# Net spin moment per atom and Fermi velocity computed for crystals of space group Pmmm

We calculate the net spin moment per atom and Fermi velocity of 9 crystals of space group Pmmm with r2SCAN in VASP, and the following table reports the results. All structures enter these calculations after a prior relaxation with PBEsol.

```
crystal   net moment per atom (μB)  mean Fermi velocity (×10⁵ m/s)
CoCu3                         0.46                            4.76
ScCrH2                        0.59                            3.62
AlFePdRh                      0.91                            3.81
CoNiPdPt                      0.96                            3.52
AlFePtRh                      0.98                            3.33
AlFeNiRh                      1.00                            3.30
CoNiPtRu                      1.29                            4.18
Co3Ag                         1.40                            3.46
Mn2FePt                       2.39                            2.94
```

The net spin moment per atom and the Fermi velocity largely run against each other: where the net spin moment per atom is larger, the Fermi velocity is usually lower. Compare CoNiPtRu with CoNiPdPt. The net spin moment per atom of CoNiPtRu is larger (1.29 μB against 0.96 μB), while its Fermi velocity is higher (4.18 ×10⁵ m/s against 3.52 ×10⁵ m/s). A comparison of Co3Ag with AlFeNiRh gives one more exception. The net spin moment per atom is larger for Co3Ag (1.40 μB) than for AlFeNiRh (1.00 μB), but the Fermi velocity is higher for Co3Ag (3.46 ×10⁵ m/s) than for AlFeNiRh (3.30 ×10⁵ m/s).